**Calculated formation energy and density of states near the Fermi level for crystals that contain gallium**

For 11 crystals that contain gallium we calculated the formation energy and density of states near the Fermi level with PBEsol in VASP, and the table collects the results.

```
crystal            formation energy (eV/atom)  DOS within 0.2 eV of the Fermi level (states/eV per atom)
GaInSe3 (I4/mcm)                        -0.09                                                      0.554
GaSb2AsP2 (I-4m2)                        0.15                                                      0.240
TiGa3 (I4/mmm)                          -0.44                                                      0.360
SrAl2Ga2 (C2/m)                         -0.33                                                      0.248
AlGa2AsN4 (P-42m)                       -0.32                                                      0.164
Y2GaBAs4 (Pm)                           -0.57                                                      0.172
GaInAg7Au (Pm)                          -0.01                                                      0.272
Ti2GaSeS2 (C2)                          -0.90                                                      0.650
GaInGeSe4 (I-4m2)                       -0.28                                                      0.287
GaCuAu2 (Heusler)                       -0.12                                                      0.281
ZnGa4Ni (C2/m)                          -0.17                                                      0.315
```

In this table there is no clear connection between the formation energy and the density of states near the Fermi level. The formation energy spans from -0.90 eV/atom for Ti2GaSeS2 up to 0.15 eV/atom for GaSb2AsP2.